The table lists the minimum direct gap and lattice parameter a of 10 crystals with the wurtzite structure, calculated with GFN1-xTB in tblite 0.8.0.

```
crystal,minimum direct gap (eV),a (Å)
AgI,2.673,4.659
CuI,2.697,4.368
AgCl,2.659,4.264
CuBr,2.211,4.097
SiGe,1.050,4.012
CuCl,1.786,3.884
BAs,2.583,3.314
GeC,2.982,3.262
BP,2.622,3.220
BN,9.659,2.546
```

No consistent trend links the minimum direct gap to the lattice parameter a here. Averaged over the 3 crystals that contain boron, the lattice parameter a is 3.027 Å, against 4.078 Å for the rest. In the series BN 2.546 Å, BP 3.220 Å, BAs 3.314 Å, where a single element descends one group of the periodic table, the lattice parameter a grows at each step. The smallest lattice parameter a, 2.546 Å, belongs to BN, and the largest, 4.659 Å, to AgI.